The values in this table are calculated volume per atom, density and formation energy for 10 crystals that contain bismuth, obtained with MACE-MPA-0+D3(BJ) as implemented in MACE 0.3.16.

```
crystal	volume per atom (Å³)	density (g/cm³)	formation energy (eV/atom)
TiRuBi2O6 (R-3m)	12.780	8.61	-1.701
NbBiO4 (Pnna)	14.223	7.12	-2.270
Na2NbBiO6 (Fm-3m)	13.632	5.41	-1.904
Bi2SI2O (P-4m2)	27.136	7.34	-0.783
Bi2Te2Se (P2/m)	32.306	7.73	-0.299
NaBiO3 (R-3)	14.414	6.45	-1.402
CdBiS2Cl (Pnma)	23.519	5.94	-0.809
BiClO (Pnma)	19.339	7.45	-1.461
ScBiTeSe2 (R3m)	27.103	6.61	-0.900
Bi4Se3SCl4 (Pm)	27.498	6.27	-0.815
```

At 32.306 Å³, the volume per atom of Bi2Te2Se is the largest in the table. The smallest is that of TiRuBi2O6, at 12.780 Å³. Across the table, the volume per atom tends to be larger in crystals whose formation energy is higher. The tendency does not hold for TiRuBi2O6 and NbBiO4. Although the formation energy of TiRuBi2O6, -1.701 eV/atom, is higher than that of NbBiO4, -2.270 eV/atom, its volume per atom of 12.780 Å³ is smaller than the 14.223 Å³ of NbBiO4.